**Table of formation energy, maximum zone-centre phonon frequency without LO shift and minimum optical phonon frequency for crystals that contain barium**

Below are 16 crystals that contain barium, each with its formation energy, maximum zone-centre phonon frequency without LO shift and minimum optical phonon frequency as calculated with MACE-MPA-0 in MACE.

```json
[
  {"crystal": "Ba2RuBO6", "structure": "Fm-3m", "formation energy (eV/atom)": -1.674, "max. phonon at Γ, no LO shift (cm⁻¹)": 565.61, "min. optical phonon at Γ (cm⁻¹)": -710.0},
  {"crystal": "BaZrGa2O6", "structure": "R32", "formation energy (eV/atom)": -2.398, "max. phonon at Γ, no LO shift (cm⁻¹)": 692.39, "min. optical phonon at Γ (cm⁻¹)": -267.6},
  {"crystal": "BaSrCaMgGe2O8", "structure": "P3m1", "formation energy (eV/atom)": -2.598, "max. phonon at Γ, no LO shift (cm⁻¹)": 793.87, "min. optical phonon at Γ (cm⁻¹)": -167.1},
  {"crystal": "Ba8P4H2O", "structure": "I4/mmm", "formation energy (eV/atom)": -1.082, "max. phonon at Γ, no LO shift (cm⁻¹)": 998.66, "min. optical phonon at Γ (cm⁻¹)": -132.1},
  {"crystal": "Ba4CaSn5O15", "structure": "P4/mmm", "formation energy (eV/atom)": -2.309, "max. phonon at Γ, no LO shift (cm⁻¹)": 751.32, "min. optical phonon at Γ (cm⁻¹)": -127.0},
  {"crystal": "Ba3Nb2SnO9", "structure": "P6_3/mmc", "formation energy (eV/atom)": -2.713, "max. phonon at Γ, no LO shift (cm⁻¹)": 761.20, "min. optical phonon at Γ (cm⁻¹)": -121.0},
  {"crystal": "BaCaZr2O6", "structure": "I-42m", "formation energy (eV/atom)": -3.352, "max. phonon at Γ, no LO shift (cm⁻¹)": 744.76, "min. optical phonon at Γ (cm⁻¹)": -110.6},
  {"crystal": "BaCaHf2O6", "structure": "Imm2", "formation energy (eV/atom)": -3.504, "max. phonon at Γ, no LO shift (cm⁻¹)": 763.63, "min. optical phonon at Γ (cm⁻¹)": -58.3},
  {"crystal": "Ba2Zr2Te3Se3", "structure": "P-6m2", "formation energy (eV/atom)": -1.388, "max. phonon at Γ, no LO shift (cm⁻¹)": 214.95, "min. optical phonon at Γ (cm⁻¹)": -48.5},
  {"crystal": "BaLa3As3S", "structure": "P-6m2", "formation energy (eV/atom)": -1.451, "max. phonon at Γ, no LO shift (cm⁻¹)": 240.93, "min. optical phonon at Γ (cm⁻¹)": 45.9},
  {"crystal": "BaZrAl8", "structure": "C2/m", "formation energy (eV/atom)": -0.131, "max. phonon at Γ, no LO shift (cm⁻¹)": 361.83, "min. optical phonon at Γ (cm⁻¹)": 47.3},
  {"crystal": "Ba2Cu2O3", "structure": "C2/m", "formation energy (eV/atom)": -1.770, "max. phonon at Γ, no LO shift (cm⁻¹)": 739.82, "min. optical phonon at Γ (cm⁻¹)": 49.0},
  {"crystal": "Ba2Cu3O5", "structure": "Cmmm", "formation energy (eV/atom)": -1.531, "max. phonon at Γ, no LO shift (cm⁻¹)": 514.61, "min. optical phonon at Γ (cm⁻¹)": 55.2},
  {"crystal": "BaCaZn2Ge2", "structure": "P-6m2", "formation energy (eV/atom)": -0.497, "max. phonon at Γ, no LO shift (cm⁻¹)": 183.70, "min. optical phonon at Γ (cm⁻¹)": 63.5},
  {"crystal": "BaLi5", "structure": "P6/mmm", "formation energy (eV/atom)": 0.020, "max. phonon at Γ, no LO shift (cm⁻¹)": 336.52, "min. optical phonon at Γ (cm⁻¹)": 77.5},
  {"crystal": "BaPdSiGe2", "structure": "I4mm", "formation energy (eV/atom)": -0.526, "max. phonon at Γ, no LO shift (cm⁻¹)": 255.75, "min. optical phonon at Γ (cm⁻¹)": 92.9}
]
```

The formation energy ranges from −3.504 eV/atom for BaCaHf2O6 up to 0.020 eV/atom for BaLi5. Crystals with a higher maximum zone-centre phonon frequency without LO shift mostly have a lower formation energy. Ba8P4H2O and BaZrGa2O6 go against this. Ba8P4H2O has the higher maximum zone-centre phonon frequency without LO shift, 998.66 cm⁻¹ to 692.39 cm⁻¹, while its formation energy of −1.082 eV/atom is higher than the −2.398 eV/atom of BaZrGa2O6. Same maximum zone-centre phonon frequency without LO shift within a small margin, 744.76 cm⁻¹ for BaCaZr2O6 and 739.82 cm⁻¹ for Ba2Cu2O3, but a clear gap in formation energy: −3.352 eV/atom and −1.770 eV/atom. A word on the phonon table. Negative values mark imaginary frequencies, and a structure with an imaginary frequency is not stable in this form. Calculations of this kind do not show whether all of these crystals can be made, and some of them exist only on paper.